# Minimum direct gap and ionisation energy for films with (100) faces that contain oxygen

I computed minimum direct gap and ionisation energy for 9 films with (100) faces that contain oxygen with HSEsol, using VASP. The results are in the table. All structures had been relaxed with PBEsol first.

```
crystal,crystal structure,film,minimum direct gap (eV),ionisation energy (eV)
CuAgO(100),P4_322,8.8 Å,0.672,6.234
BaZnSO(100),Cmcm,9.8 Å,3.211,5.331
TiO2(100),P4_2/mnm,11.5 Å,3.608,8.751
ZrO2(100),P4_2/nmc,5.4 Å,4.054,5.731
ZrTiO4(100),I-4m2,5.8 Å,4.378,7.744
HfTiO4(100),C2,7.3 Å,4.692,8.840
SiGeO4(100),P-42_1m,6.5 Å,4.900,9.836
Al2O3(100),C2/m,11.5 Å,6.289,8.275
SiO2(100),rutile,10.5 Å,6.612,10.039
```

Crystals with a larger minimum direct gap mostly have a higher ionisation energy too. ZrTiO4(100) and TiO2(100) go against this. ZrTiO4(100) has the larger minimum direct gap (4.378 eV against 3.608 eV), yet its ionisation energy is lower: 7.744 eV against 8.751 eV. The tendency fails likewise for Al2O3(100) and HfTiO4(100). Of the two, Al2O3(100) has the larger minimum direct gap (6.289 eV versus 4.692 eV), but its ionisation energy is lower, at 8.275 eV versus 8.840 eV.